# The volume per atom and density of crystals of space group Amm2

Below, the volume per atom and density of 10 crystals of space group Amm2 are shown. These values were obtained from PET-OMat-S calculations in UPET. The mean atomic mass was not calculated here. It is given by the chemical formula alone.

| crystal | volume per atom (Å³) | density (g/cm³) | mean atomic mass (u) |
|---|---|---|---|
| Ba2HfTiO6 | 14.3 | 6.95 | 59.7 |
| Hf3TiO8 | 11.0 | 8.93 | 59.3 |
| V6BC3 | 9.3 | 6.28 | 35.2 |
| Si3Ge5 | 22.4 | 4.15 | 55.9 |
| AlGa3AsP3 | 21.5 | 3.89 | 50.5 |
| TaW2C3 | 10.9 | 14.87 | 97.4 |
| Al2GaInAsN3 | 14.8 | 4.98 | 44.4 |
| Mg14GaW | 20.9 | 2.94 | 37.1 |
| In4As3N | 25.8 | 5.61 | 87.3 |
| TaW2N3 | 10.6 | 15.45 | 98.4 |

The volume per atom ranges from 9.3 Å³ for V6BC3 to 25.8 Å³ for In4As3N. Crystals with a higher density mostly have a smaller volume per atom. This is a tendency, not a strict rule.

In4As3N is an exception. Its density is higher than that of Mg14GaW (5.61 g/cm³ against 2.94 g/cm³). Yet its volume per atom, 25.8 Å³, is larger than that of Mg14GaW, 20.9 Å³. The higher density of In4As3N is explained by atomic mass alone. Its atoms have a mean mass of 87.3 u, while those of Mg14GaW have 37.1 u. This outweighs the larger volume per atom of In4As3N, since density is mean atomic mass over volume per atom. A mean volume per atom of 20.7 Å³ is obtained for the 3 crystals that contain arsenic. The remaining crystals give 14.2 Å³.